Crystals that contain magnesium: density, formation energy and mean nearest-neighbour distance

The table below holds 12 crystals that contain magnesium. Its columns give the density, formation energy and mean nearest-neighbour distance. The values come from calculations with SevenNet-l3i5+D3(BJ) in SevenNet. Unlike the other columns, the mean atomic mass is not computed. It is taken from the formula.

| crystal | density (g/cm³) | mean atomic mass (u) | formation energy (eV/atom) | mean nearest-neighbour distance (Å) |
|---|---|---|---|---|
| Mg3Sb2 (P-3m1) | 4.123 | 63.3 | -0.3387 | 2.858 |
| LiMgN (P4_2/mmc) | 2.502 | 15.1 | -0.7521 | 2.137 |
| MgCd7O8 (R3m) | 6.025 | 58.7 | -1.1934 | 2.170 |
| Mg3PbO4 (I4mm) | 4.429 | 43.0 | -1.9602 | 2.043 |
| MgZnO2 (C2/c) | 5.234 | 30.4 | -2.1021 | 2.115 |
| Li2MgNb2O7 (I4/mmm) | 3.990 | 28.0 | -2.3523 | 2.031 |
| Mg3ZnO4 (P-3m1) | 3.753 | 25.3 | -2.4160 | 2.012 |
| Mg3ZnO4 (R-3m) | 4.434 | 25.3 | -2.4695 | 2.106 |
| Mg2TiGeO6 (Cc) | 3.609 | 26.5 | -2.5496 | 1.824 |
| MgSiO3 (C2/c) | 3.075 | 20.1 | -2.8771 | 1.704 |
| LaMgAlO4 (Aem2) | 4.658 | 36.3 | -2.9665 | 1.908 |
| Mg2HfTiO6 (R3) | 5.676 | 37.1 | -3.1411 | 1.971 |

A larger mean nearest-neighbour distance usually means a higher formation energy in this table. The link is a tendency, not an exact one. Mg3ZnO4 (R-3m) and Li2MgNb2O7 do not fit the tendency. Mg3ZnO4 (R-3m) has a larger mean nearest-neighbour distance (2.106 Å, against 2.031 Å for Li2MgNb2O7). Its formation energy is lower all the same (-2.4695 eV/atom, against -2.3523 eV/atom). LiMgN and MgZnO2 have nearly the same mean nearest-neighbour distance: 2.137 Å and 2.115 Å. Their formation energy differs clearly: -0.7521 eV/atom against -2.1021 eV/atom.